## Calculated minimum optical phonon frequency, mean nearest-neighbour distance and maximum zone-centre phonon frequency without LO shift of crystals of space group P-4m2 that contain oxygen

Listed below are 10 crystals of space group P-4m2 that contain oxygen with their minimum optical phonon frequency, mean nearest-neighbour distance and maximum zone-centre phonon frequency without LO shift. The values were calculated in MACE at the MACE-MPA-0 level. The mean atomic mass in the table was not a result of the calculations but followed from the formula.

```
crystal    min. optical phonon at Γ (cm⁻¹)  mean nearest-neighbour distance (Å)  max. phonon at Γ, no LO shift (cm⁻¹)  mean atomic mass (u)
ZrTa2SiO8                           -183.3                               1.9805                                655.96                    51
ScSbO4                              -121.2                               2.0649                                634.22                    38
TiNbO4                              -118.3                               1.9700                                542.88                    34
HfNb2SnO8                           -100.7                               2.0849                                637.44                    51
ZrGeO4                               -69.0                               1.9605                                669.93                    38
HfGe2SnO8                            -55.2                               1.9413                                740.81                    48
ZrNbO4                                39.3                               2.0695                                565.99                    41
HfNbO4                                60.4                               2.0587                                602.98                    56
Cu2SeO                                96.2                               2.0967                                369.00                    56
HfSiO4                                99.1                               1.8614                                756.39                    45
```

In most cases, a larger mean nearest-neighbour distance went with a lower maximum zone-centre phonon frequency without LO shift. One counterexample was HfNb2SnO8, whose mean nearest-neighbour distance of 2.0849 Å was larger than that of TiNbO4, at 1.9700 Å. Its maximum zone-centre phonon frequency without LO shift, 637.44 cm⁻¹, was nevertheless higher than the 542.88 cm⁻¹ found for TiNbO4. The mean nearest-neighbour distance showed no steady trend down the group in the series TiNbO4 1.9700 Å, ZrNbO4 2.0695 Å, HfNbO4 2.0587 Å.

Imaginary phonon frequencies were written as negative numbers in the table. Where they appeared, the structure was taken to be unstable in the given form. Not all of the crystals here are known to be makeable. Calculations of this kind did not decide this, and some exist only on paper.